Computed formation energy and bulk modulus, crystals that contain strontium

The data set covers 17 crystals that contain strontium. Their formation energy and bulk modulus are computed values, from PET-MAD-S 1.6 calculations run in UPET 0.3.1.

| crystal | formation energy (eV/atom) | bulk modulus (GPa) |
|---|---|---|
| SrHfB2C2 (P-3m1) | -0.2176 | 195.9 |
| BaSr3Si8 (R32) | -0.4220 | 58.5 |
| BaSrLi2H6 (P4/mmm) | -0.5979 | 37.2 |
| Sr2Y2P2C (P-6m2) | -0.7128 | 55.2 |
| Na2SrCdSb2 (Pmc2_1) | -0.7775 | 30.1 |
| SrLi2CdSb2 (Pmc2_1) | -0.7892 | 26.6 |
| SrCa3Zn2P4 (Amm2) | -1.0247 | 41.8 |
| Sr2AsH (P4/mmm) | -1.0321 | 38.1 |
| NaSrSb (P-62m) | -1.0471 | 29.8 |
| Sr2ZnP2 (I4/mmm) | -1.0556 | 38.7 |
| Sr2Pb2Bi3Cl3 (Cm) | -1.2330 | 26.6 |
| SrCaPI (P4/mmm) | -1.4321 | 41.2 |
| BaSrBrN (R3m) | -1.5612 | 43.0 |
| SrZr2PbS6 (Pmm2) | -1.6437 | 49.7 |
| Sr4H3F5 (P-43m) | -2.9175 | 58.8 |
| BaSrCl2F2 (R-3m) | -3.3539 | 30.2 |
| Sr3CdF8 (Pm-3m) | -3.8200 | 80.9 |

The values of formation energy span from -3.8200 eV/atom (Sr3CdF8) up to -0.2176 eV/atom (SrHfB2C2). There is no discernible trend connecting formation energy with bulk modulus in this set.